Crystals of space group P4_2/mmc that contain oxygen: mean nearest-neighbour distance and lattice parameter c

The mean nearest-neighbour distance and lattice parameter c of 7 crystals of space group P4_2/mmc that contain oxygen were calculated with LDA in SIESTA and are tabulated below.

| crystal | mean nearest-neighbour distance (Å) | c (Å) |
|---|---|---|
| NiO | 1.848 | 4.963 |
| CuO | 1.910 | 5.071 |
| CoO | 1.842 | 5.151 |
| ZnO | 1.979 | 5.298 |
| PdO | 2.005 | 5.324 |
| AgO | 2.101 | 5.469 |
| TaO2F | 1.930 | 7.642 |

AgO has the largest mean nearest-neighbour distance in the table, at 2.101 Å, and CoO the smallest, at 1.842 Å. A larger lattice parameter c tends to go with a larger mean nearest-neighbour distance. TaO2F departs from this: its lattice parameter c is larger than that of PdO (7.642 Å against 5.324 Å), yet its mean nearest-neighbour distance is smaller (1.930 Å against 2.005 Å).